The table holds calculated effective hole mass, effective electron mass and formation energy. It covers 10 crystals that contain magnesium. The method is PBE+D3(BJ), and the program is the unnamed code. Unlike the other columns, the mean atomic mass needs no calculation. It is fixed by the formula.

| crystal | hole mass (mₑ) | electron mass (mₑ) | formation energy (eV/atom) | mean atomic mass (u) |
|---|---|---|---|---|
| MgCl2 (R-3m) | 1.284 | 0.380 | −2.014 | 31.7 |
| Ca3MgCl8 (C2/m) | 1.296 | 0.653 | −2.403 | 35.7 |
| Mg2BrCl3 (P3m1) | 0.871 | 0.359 | −1.936 | 39.1 |
| MgSnO2 (Imma) | 0.474 | 0.296 | −1.801 | 43.8 |
| MgSnO2 (P2_1/m) | 1.115 | 0.633 | −1.851 | 43.8 |
| MgCdCl4 (C2/m) | 1.507 | 0.453 | −1.602 | 46.4 |
| Mg3Sn5O8 (P4mm) | 1.378 | 0.552 | −1.679 | 49.7 |
| MgSn3O4 (Pmm2) | 0.700 | 0.417 | −1.559 | 55.6 |
| MgSn5O6 (Cm) | 0.881 | 0.320 | −1.491 | 59.5 |
| MgSbSe3 (R-3) | 0.905 | 0.500 | −0.475 | 76.6 |

Where the formation energy is higher, the mean atomic mass is usually higher too. MgCl2 and Ca3MgCl8 are one exception to this. The formation energy of MgCl2 is higher (−2.014 eV/atom against −2.403 eV/atom). Its mean atomic mass is lower (31.7 u against 35.7 u). The 4 crystals that contain chlorine have a mean formation energy of −1.989 eV/atom. The others have a mean of −1.476 eV/atom.